Results for the volume per atom and band gap of crystals that contain selenium

The table lists the volume per atom and band gap of 10 crystals that contain selenium, calculated with PBE in VASP 6.6.1.

```
crystal   structure  volume per atom (Å³)  band gap (eV)
SeO          P4/mmm                  12.5            0.0
ZnBe3Se4      I-42m                  18.8            2.7
BeSe5         P-62m                  20.4            0.0
Zn4SeS3       I-42m                  21.0            1.8
GaCuSe2       I-42d                  22.7            0.0
Zn2CdSe3      I-4m2                  25.5            0.8
SnSe         P6/mmm                  25.6            0.0
BeSe3       P-42_1m                  25.7            0.7
PbSe         P4/nmm                  30.2            0.4
In3Se        P4/mmm                  47.0            0.0
```

The 3 crystals that contain zinc had a mean band gap of 1.8 eV, compared with 0.2 eV for the others. The band gap and the volume per atom did not follow each other in any evident way.